### Crystals that contain selenium: minimum direct gaps

Calculations with PBE, performed in SIESTA, provide the minimum direct gaps of 8 crystals that contain selenium, which are shown in the table. Structural relaxation was done separately, with PBEsol, before the properties were calculated. The mean atomic mass is derived from the composition given by the formula, not from any calculation.

<table>
<tr><th>crystal</th><th>structure</th><th>minimum direct gap (eV)</th><th>mean atomic mass (u)</th></tr>
<tr><td>Ta3VSe16I2</td><td>F222</td><td>0.282</td><td>96.0</td></tr>
<tr><td>Pb4Se3S</td><td>P4/mmm</td><td>0.306</td><td>137.2</td></tr>
<tr><td>Ge4SnTe4Se</td><td>R3m</td><td>0.473</td><td>99.9</td></tr>
<tr><td>Pb5Te4Se</td><td>R-3m</td><td>0.693</td><td>162.5</td></tr>
<tr><td>Mg2ZnCd4Se7</td><td>R3m</td><td>1.128</td><td>79.7</td></tr>
<tr><td>Ca4Sb2Se</td><td>P-6m2</td><td>1.488</td><td>69.0</td></tr>
<tr><td>RbK3Na4Se4</td><td>P-43m</td><td>2.118</td><td>50.9</td></tr>
<tr><td>Mg4TeSe3</td><td>Cm</td><td>2.163</td><td>57.7</td></tr>
</table>

The mean atomic mass and the minimum direct gap tend to move in opposite directions: most crystals with a higher mean atomic mass have a smaller minimum direct gap. The comparison of Pb5Te4Se with Ta3VSe16I2 runs against this pattern. Although Pb5Te4Se has a higher mean atomic mass (162.5 u versus 96.0 u), its minimum direct gap of 0.693 eV is larger than that of Ta3VSe16I2 (0.282 eV). In this set, Mg4TeSe3 stands at the top in minimum direct gap, with 2.163 eV, and Ta3VSe16I2 at the bottom, with 0.282 eV.